Computed effective electron mass, mean nearest-neighbour distance, formation energy and effective hole mass for a set of crystals that contain tellurium

For 7 crystals that contain tellurium, the effective electron mass, mean nearest-neighbour distance, formation energy and effective hole mass were calculated with BEEF-vdW. The program used was VASP. The table below shows the results.

```
crystal      structure  electron mass (mₑ)  mean nearest-neighbour distance (Å)  formation energy (eV/atom)  hole mass (mₑ)
Mg2Sc2Te2S3      P-3m1                 4.3                                2.575                      -1.263           4.025
AlAgSnTe4          I-4                 0.4                                2.723                      -0.267           0.230
Mg2Al2Te2S3      P-3m1                 0.4                                2.450                      -1.040           0.435
ScAuTe2           R-3m                 0.3                                2.702                      -0.723           0.269
Cd2Pb2Te3Se       P3m1                 0.2                                2.951                      -0.382           1.008
MgZnTeSe            Cc                 0.1                                2.590                      -0.824           0.371
Zn2TeSe          I-42d                 0.1                                2.561                      -0.588           0.207
```

Among these crystals, the mean nearest-neighbour distance ranges from 2.450 Å for Mg2Al2Te2S3 to 2.951 Å for Cd2Pb2Te3Se. In general, the formation energy is higher where the mean nearest-neighbour distance is larger, although there are exceptions. Compare MgZnTeSe and Zn2TeSe. MgZnTeSe has the larger mean nearest-neighbour distance, 2.590 Å against 2.561 Å. Its formation energy, however, is lower: -0.824 eV/atom against -0.588 eV/atom.